Here we compare 9 crystals of space group R3 that contain nitrogen by their transverse speed of sound, mean nearest-neighbour distance and elastic constant C11. The values are not measured but calculated, with SevenNet-l3i5 in SevenNet 0.13.0.

\begin{tabular}{lrrr}
\hline
crystal & transverse speed of sound (km/s) & mean nearest-neighbour distance (Å) & C11 (GPa) \\
\hline
GaIn5N6 & 2.9 & 2.092 & 210.1 \\
Al5GaN6 & 5.5 & 1.905 & 352.0 \\
Sc2AlN3 & 4.2 & 1.986 & 247.3 \\
Si3Ge3N8 & 5.1 & 1.775 & 401.4 \\
Hf3Si3N8 & 3.0 & 1.815 & 239.2 \\
Si3Pb3N8 & 2.3 & 1.851 & 187.3 \\
Zr3Si3N8 & 3.9 & 1.825 & 248.5 \\
ScIn5N6 & 2.7 & 2.158 & 192.7 \\
ScAl5N6 & 5.3 & 1.914 & 324.0 \\
\hline
\end{tabular}

- No crystal in the table exceeds Si3Ge3N8 in elastic constant C11, which reaches 401.4 GPa there, and none falls below Si3Pb3N8, at 187.3 GPa.
- On the whole, the transverse speed of sound is higher where the elastic constant C11 is higher, though the tendency is not without exceptions.
- Compare Si3Ge3N8 with Al5GaN6. The elastic constant C11 of Si3Ge3N8 is 401.4 GPa, that of Al5GaN6 352.0 GPa, and yet the transverse speed of sound of Si3Ge3N8 (5.1 km/s) is lower than that of Al5GaN6 (5.5 km/s).